### Films with (010) faces and their calculated minimum direct gap, ionisation energy and mean nearest-neighbour distance

For 14 films with (010) faces, we calculated the minimum direct gap, ionisation energy and mean nearest-neighbour distance with PBE, using Quantum ESPRESSO. The results are collected in the table below.

```
crystal	crystal structure	film	minimum direct gap (eV)	ionisation energy (eV)	mean nearest-neighbour distance (Å)
Al2Ga2InAs5(010)	Cm	6.2 Å	0.7	5.14	2.492
TiSnO4(010)	Cmmm	10.1 Å	1.5	7.11	1.982
Cs2BrCl(010)	C2/m	10.2 Å	3.9	5.29	3.448
Zr2SnO6(010)	–	8 Å, Sn at the surface	1.8	5.84	2.026
HfTiO4(010)	P2_1/c	9.5 Å	3.0	7.56	1.899
Cd4Se3S(010)	Cm	6.5 Å	1.7	5.88	2.584
PbSO3(010)	P2_1/m	8.1 Å	2.7	6.07	1.746
Sn3Te2(010)	P2_1/m	4.0 Å	0.3	4.63	2.981
MgZn4CdO6(010)	Cm	15.1 Å	1.2	6.31	1.984
Sc2AlN3(010)	Immm	4.5 Å	1.1	3.72	2.092
TeO2(010)	P2_12_12_1	5.1 Å	3.1	5.91	1.874
ZnHg2Te3(010)	Imm2	6.9 Å	0.9	5.05	2.735
Al2GaInP4(010)	Cm	4.0 Å	2.2	5.78	2.334
GaInAsP(010)	Cm	8.3 Å	1.2	5.07	2.446
```

The highest ionisation energy in the table belongs to HfTiO4(010) (7.56 eV), and the lowest to Sc2AlN3(010) (3.72 eV). The ionisation energy and the mean nearest-neighbour distance broadly move in opposite directions: a higher ionisation energy usually goes with a smaller mean nearest-neighbour distance. Cs2BrCl(010) runs against this trend. Its ionisation energy is higher than that of Sc2AlN3(010) (5.29 eV against 3.72 eV), yet its mean nearest-neighbour distance is larger (3.448 Å against 2.092 Å). With almost equal ionisation energies (5.88 eV for Cd4Se3S(010), 5.91 eV for TeO2(010)), the two crystals still differ distinctly in mean nearest-neighbour distance: 2.584 Å against 1.874 Å.